## Estimated Vickers hardness and elastic constant C44 for a set of crystals of space group P3m1

The table below lists estimated Vickers hardness and elastic constant C44 for 12 crystals of space group P3m1, all calculated at the SevenNet-0 level with SevenNet 0.13.0.

```
crystal,estimated Vickers hardness (GPa),C44 (GPa)
AlIn2SbAs2,2.4,13
GaIn2As2P,3.3,18
AlGa2Sb3,2.5,15
AlGa3In2As6,3.1,16
GaInSb2,1.9,12
In4As3P,2.8,17
GaIn2As3,3.0,18
In3SbAsP,2.1,12
Al2GaP3,4.5,26
Al4As3P,5.3,31
Al2In4Sb5P,1.9,13
AlIn2As3,3.2,18
```

Where the estimated Vickers hardness is higher, the elastic constant C44 is usually higher too. Against this trend, In3SbAsP has a higher estimated Vickers hardness than Al2In4Sb5P (2.1 GPa and 1.9 GPa), but its elastic constant C44 of 12 GPa is lower than the 13 GPa of Al2In4Sb5P.